# Density and mean nearest-neighbour distance for a set of crystals with the rock-salt structure

rVV10 calculations performed in Quantum ESPRESSO 7.5 provide the density and mean nearest-neighbour distance of the 8 crystals with the rock-salt structure collected here. Of the quantities in the table, the mean atomic mass alone is fixed by the formula and is not a calculated result.

```
crystal	mean atomic mass (u)	density (g/cm³)	mean nearest-neighbour distance (Å)
SiC	20	3.910	2.04
CdO	64	7.764	2.39
InP	73	5.561	2.79
LaP	85	5.003	3.04
TaC	96	14.074	2.25
InTe	121	6.396	3.16
PbSe	143	7.843	3.12
LaBi	174	7.729	3.34
```

The largest mean nearest-neighbour distance in the table belongs to LaBi (3.34 Å), the smallest mean nearest-neighbour distance to SiC (2.04 Å). A larger mean nearest-neighbour distance is, for most entries, accompanied by a higher mean atomic mass. One exception concerns InP and TaC. The mean nearest-neighbour distance is larger for InP (2.79 Å) than for TaC (2.25 Å), whereas the mean atomic mass is lower for InP (73 u) than for TaC (96 u).